The values of elastic constant C33, shear modulus and longitudinal speed of sound shown here for 13 crystals that contain copper come from PET-MAD-S 1.6 calculations carried out in UPET 0.3.1. No calculation is needed for the mean atomic mass, which is fixed by the chemical formula.

| crystal | structure | C33 (GPa) | shear modulus (GPa) | longitudinal speed of sound (km/s) | mean atomic mass (u) |
|---|---|---|---|---|---|
| Cu2HgPbTe4 | I-42m | 54 | 11.24 | 2.91 | 131 |
| CuAuSn2 | P-3m1 | 155 | 27.75 | 3.46 | 124 |
| ZrHfCu | I4mm | 160 | 46.30 | 4.11 | 111 |
| InCuTe2 | P3m1 | 91 | 17.14 | 3.38 | 108 |
| Nb4Cu3 | P6/mmm | 316 | 66.95 | 5.45 | 80 |
| GaCuSe2 | I-42d | 86 | 27.86 | 4.27 | 73 |
| Cu6TeSeS4 | P3m1 | 123 | 17.92 | 4.51 | 60 |
| CuSnPF | P4/mmm | 320 | 35.16 | 4.64 | 58 |
| Al3Ga3Cu2 | P-4m2 | 146 | 20.17 | 4.44 | 52 |
| MgCu7Se2S6 | P3m1 | 122 | 18.84 | 4.84 | 51 |
| LiCu2SbS4 | I-42m | 81 | 23.42 | 4.71 | 48 |
| ZnCu2SiS4 | I-4 | 107 | 32.88 | 5.54 | 44 |
| CuH2 | rutile | 278 | 31.27 | 5.18 | 22 |

Of all the entries, CuSnPF comes out with the highest elastic constant C33 (320 GPa) and Cu2HgPbTe4 with the lowest elastic constant C33 (54 GPa). On the whole, crystals with a higher elastic constant C33 also have a higher shear modulus, though the trend is not strict. One exception is Cu6TeSeS4 against GaCuSe2: Cu6TeSeS4 has the higher elastic constant C33 (123 GPa against 86 GPa), yet its shear modulus is lower, at 17.92 GPa compared with 27.86 GPa. Averaged over the 3 entries that contain tellurium, the elastic constant C33 comes to 89 GPa, against 177 GPa for the remaining crystals.